Point defects in crystals that contain molybdenum and their change in volume per atom, substitution energy and distance to the site's neighbours

For 16 point defects in crystals that contain molybdenum, the table gives the change in volume per atom, substitution energy and distance to the site's neighbours. These values come from calculations with SevenNet-0+D3(BJ), carried out in SevenNet 0.13.0.

```
crystal     crystal structure                                                               defect  change in volume (%)  substitution energy (eV)  mean distance to neighbours (Å)
WMoTe2SeS                  Cm                                           Ta-doped, cell of 24 atoms                  0.30                    −0.585                            2.660
WMo3S8                   Imm2                                           Bi-doped, cell of 24 atoms                  7.81                     4.506                            2.627
WMoSe4                  P-6m2  P-doped, −1.6% biaxial strain in the (0001) plane, cell of 24 atoms                 −0.15                     0.507                            2.430
WMoSe2S2                 P3m1                                           Sb-doped, cell of 24 atoms                  1.99                     1.019                            2.709
WMo3Se8                 P-6m2                                           Ta-doped, cell of 36 atoms                  0.14                    −0.279                            2.568
W3MoSe3S5                P3m1                                           Cl-doped, cell of 36 atoms                 −0.07                    −0.003                            2.520
MoTeSe                  P-6m2                                           Sb-doped, cell of 24 atoms                  1.39                     0.912                            2.702
WMoTe2S2                 P3m1                                            P-doped, cell of 36 atoms                 −1.65                    −0.152                            2.469
Mo4TeSe4S3                 Pm                                            P-doped, cell of 24 atoms                 −0.97                     0.616                            2.440
WMoS4                   P-6m2                                           Fe-doped, cell of 24 atoms                  1.34                     2.533                            2.332
MoSeS                    C2/m                                           In-doped, cell of 24 atoms                  3.41                     3.421                            2.605
WMoTeS3                  P3m1                                           Sb-doped, cell of 36 atoms                  2.81                     2.226                            2.797
W3MoS8                   Pmm2                                           Br-doped, cell of 24 atoms                  2.20                     0.701                            2.617
Mo4Se3S5                 P3m1                                           Fe-doped, cell of 36 atoms                 −0.15                     2.115                            2.377
WMoSi4                     P2                                            V-doped, cell of 36 atoms                 −0.52                    −0.318                            2.563
MoSe2                P6_3/mmc                                           In-doped, cell of 24 atoms                  2.40                     2.802                            2.665
```

- No crystal in the table exceeds Bi-doped WMo3S8 in substitution energy, which reaches 4.506 eV there, and none falls below Ta-doped WMoTe2SeS, at −0.585 eV.
- The change in volume per atom and the substitution energy tend to move together. A larger change in volume per atom usually comes with a higher substitution energy, but not in every case.
- The tendency does not always hold. For Ta-doped WMoTe2SeS the change in volume per atom is 0.30 %, for P-doped Mo4TeSe4S3 it is −0.97 %. The substitution energy of Ta-doped WMoTe2SeS is −0.585 eV, which is lower than the 0.616 eV of P-doped Mo4TeSe4S3.

All defects here are neutral. Their energies are given for atoms exchanged with the pure elements.